Each row is one of 10 films with (110) faces that contain iodine, with its calculated electron affinity, minimum direct gap and ionisation energy. The method was PBEsol, and the program was Quantum ESPRESSO 7.5.

```
crystal           crystal structure                     film  electron affinity (eV)  minimum direct gap (eV)  ionisation energy (eV)
Rb2Tl3I5(110)                     –  15 Å, Rb at the surface                    2.96                      2.2                     4.7
K2Tl3I5(110)                      –   15 Å, K at the surface                    3.15                      2.2                     4.9
CsI(110)                  CsCl type                    6.4 Å                    1.51                      3.5                     5.0
In2Tl3I5(110)                     –  15 Å, In at the surface                    4.13                      1.3                     5.0
Cs5I2Cl3(110)                     –   14 Å, I at the surface                    1.73                      3.3                     5.0
Rb3I2Br(110)                 P4/mmm                    6.0 Å                    1.72                      3.4                     5.1
Rb2ICl(110)                  P4/mmm                   11.7 Å                    1.61                      3.7                     5.2
TlI(110)                          –  15 Å, Tl at the surface                    3.92                      1.7                     5.4
Sn2IF3(110)                    Cmcm                    4.1 Å                    2.93                      2.9                     5.7
Na3Li3I2Cl4(110)               P2/m                    6.9 Å                    2.05                      4.1                     6.1
```

No crystal in the table exceeds In2Tl3I5(110) in electron affinity, at 4.13 eV. None falls below CsI(110), at 1.51 eV. Crystals with a larger minimum direct gap tend to have a smaller electron affinity.

Exceptions exist. Take Na3Li3I2Cl4(110): its minimum direct gap, 4.1 eV, is larger than that of CsI(110), 3.5 eV. Yet its electron affinity, 2.05 eV, is larger than that of CsI(110), 1.51 eV. Of the crystals, 4 contain thallium. Their mean electron affinity is 3.54 eV, against 1.93 eV for the others.